## Calculated shear modulus, band gap and elastic constant C13 of crystals of two elements

For 8 crystals of two elements, the shear modulus, band gap and elastic constant C13 were calculated with r2SCAN+D3(BJ)-ATM, using the unnamed code. The results are given in the following table.

| crystal | structure | shear modulus (GPa) | band gap (eV) | C13 (GPa) |
|---|---|---|---|---|
| SnO2 | rutile | 98.60 | 1.824 | 155 |
| GaSe | P6_3/mmc | 18.71 | 1.508 | 8 |
| CdCl2 | R-3m | 10.67 | 4.172 | 10 |
| MgCl2 | R-3m | 13.27 | 6.452 | 7 |
| GaS | R-3m | 21.69 | 2.028 | 9 |
| AlP | wurtzite | 50.05 | 2.292 | 46 |
| InSe | R3m | 14.50 | 0.839 | 11 |
| HfO2 | rutile | 108.73 | 4.546 | 156 |

The elastic constant C13 ranged from 7 GPa for MgCl2 to 156 GPa for HfO2. On the whole, the shear modulus increased with the elastic constant C13, so that crystals with a higher elastic constant C13 mostly had a higher shear modulus. A comparison of CdCl2 and GaSe gave a contrary result: CdCl2 had a higher elastic constant C13 (10 GPa, against 8 GPa for GaSe), but its shear modulus was lower (10.67 GPa, against 18.71 GPa). The tendency was also broken by InSe, whose elastic constant C13 of 11 GPa was higher than the 9 GPa of GaS, even though its shear modulus was lower, at 14.50 GPa compared with 21.69 GPa for GaS.